For 14 crystals of space group I4mm that contain nitrogen I computed the formation energy and mean nearest-neighbour distance with PBE. The calculations were carried out in VASP 6.6.1, and the table summarizes the results. Unlike the other columns, the mean atomic mass is not a result of the calculations but is fixed by the formula. The calculations do not indicate which of these crystals can be synthesized, and some of them are purely hypothetical.

| crystal | formation energy (eV/atom) | mean atomic mass (u) | mean nearest-neighbour distance (Å) |
|---|---|---|---|
| ScAlGaN3 | −0.96 | 30.61 | 2.043 |
| Y2Sc2AlN5 | −1.53 | 36.47 | 2.160 |
| ScAlInN3 | −0.78 | 38.13 | 2.088 |
| YInBN3 | 0.07 | 42.76 | 1.677 |
| YSc3In3N7 | −0.89 | 47.59 | 2.275 |
| YSc2In2N5 | −0.92 | 47.85 | 2.281 |
| Zr2NbCN2 | −1.27 | 52.56 | 2.246 |
| YGaInN3 | −0.39 | 52.58 | 2.136 |
| Hf2TiNb2N5 | −1.46 | 66.07 | 2.178 |
| ZrHfNbN3 | −1.52 | 67.44 | 2.216 |
| ZrHf2Nb2N5 | −1.47 | 70.41 | 2.232 |
| Zr3Hf3RuN7 | −1.44 | 72.02 | 2.216 |
| ZrHf2C2N | −1.28 | 81.04 | 2.294 |
| GaIn4As4N | 0.14 | 84.27 | 2.541 |

I find the highest formation energy for GaIn4As4N (0.14 eV/atom) and the lowest formation energy for Y2Sc2AlN5 (−1.53 eV/atom). Knowing the mean atomic mass of a crystal here gives no clear indication of its formation energy. I find a clear difference in formation energy between Zr2NbCN2 and YGaInN3, −1.27 eV/atom against −0.39 eV/atom, even though their mean atomic masses are close at 52.56 u and 52.58 u.